### Crystals that contain germanium: band gaps

Listed below are the band gaps of 12 crystals that contain germanium, as calculated with HSE06@PBE in GPAW. The geometries come from an earlier relaxation with PBEsol. Unlike the other columns, the mean atomic mass was not calculated but taken from the formula.

```
crystal        structure  band gap (eV)  mean atomic mass (u)
GeF2          P2_12_12_1           5.03                 36.88
Na2MgGeO4           C2/m           4.50                 25.86
Zn4SiGeO8            I-4           4.25                 35.02
HfSiGe2O8           Pmmm           3.46                 39.99
HfGe3O8             P2/m           3.37                 43.70
ZrGeO4              R-3m           2.93                 37.98
Mg2GeSe2O2            Cm           1.62                 44.45
CsRbGe2Cl6        P4/mmm           1.20                 57.63
Si5Ge2C3              C2           1.14                 32.17
Si5Ge3              Amm2           0.90                 44.79
Tl2Ge2Br3Cl3       P-4m2           0.69                 90.01
GeS                  R3m           0.32                 52.34
```

- Sorting by mean atomic mass brings out a trend: the band gap is mostly smaller where the mean atomic mass is higher, even if not in every case.
- One exception is HfSiGe2O8: its mean atomic mass is higher than that of Si5Ge2C3 (39.99 u against 32.17 u), yet its band gap is larger, at 3.46 eV against 1.14 eV.
- Of all entries, GeF2 has the largest band gap (5.03 eV) and GeS the smallest (0.32 eV).
- Of the entries, 6 contain oxygen. Their mean band gap is 3.35 eV, while the remaining crystals average 1.55 eV.

Some of these crystals exist only on paper. The calculations do not tell whether all of them can be made.